### Calculated minimum direct gaps of crystals that contain tin

For 19 crystals that contain tin, the minimum direct gaps were calculated with mBJ using VASP 6.6.1, and the values are given below. Prior to these calculations, all structures were relaxed with r2SCAN. The mean atomic mass in the table is not a result of the calculations but follows from the formula.

| crystal | structure | minimum direct gap (eV) | mean atomic mass (u) |
|---|---|---|---|
| SiSn | Pmma | 0.2 | 73.40 |
| CdAg2SnTe3S | Cc | 0.4 | 107.71 |
| Ge2SnTe2Se | Cm | 0.7 | 99.69 |
| SiSn | wurtzite | 0.7 | 73.40 |
| Hf2Sn2SeS7 | Cm | 1.0 | 74.82 |
| CdSnO2 | P2_1/m | 1.7 | 65.78 |
| HgSnH2O4 | Pmc2_1 | 1.7 | 48.16 |
| ZrTiSn2O6 | P4mm | 2.4 | 47.25 |
| Si4SnC5 | R3m | 3.1 | 29.11 |
| Ba3Ti2SnO9 | Cmmm | 3.2 | 51.36 |
| Ba2Sn3PbO9 | P4/mmm | 3.3 | 65.47 |
| ZrSnPb2O6 | Cm | 3.5 | 72.03 |
| BaZrHfSnO6 | I-4 | 3.5 | 62.17 |
| Na2BeSnS4 | I-4 | 3.6 | 37.74 |
| Sr2TiSnO6 | I4/m | 3.9 | 43.78 |
| Si2GeSnO8 | Imm2 | 4.5 | 31.29 |
| Si3SnO8 | Cmmm | 5.0 | 27.58 |
| Mg2GeSnO6 | R3 | 5.2 | 33.59 |
| SnSiO4 | I-4 | 5.8 | 35.13 |

Of all entries, SnSiO4 has the largest minimum direct gap, at 5.8 eV, while SiSn (Pmma) has the smallest, at 0.2 eV. Where the minimum direct gap is larger, the mean atomic mass is mostly lower. An exception is found in ZrSnPb2O6 and HgSnH2O4: the minimum direct gap of ZrSnPb2O6 is larger (3.5 eV against 1.7 eV), yet its mean atomic mass is higher (72.03 u against 48.16 u). A mean minimum direct gap of 3.6 eV is found for the 12 crystals that contain oxygen, compared with 1.4 eV for the rest.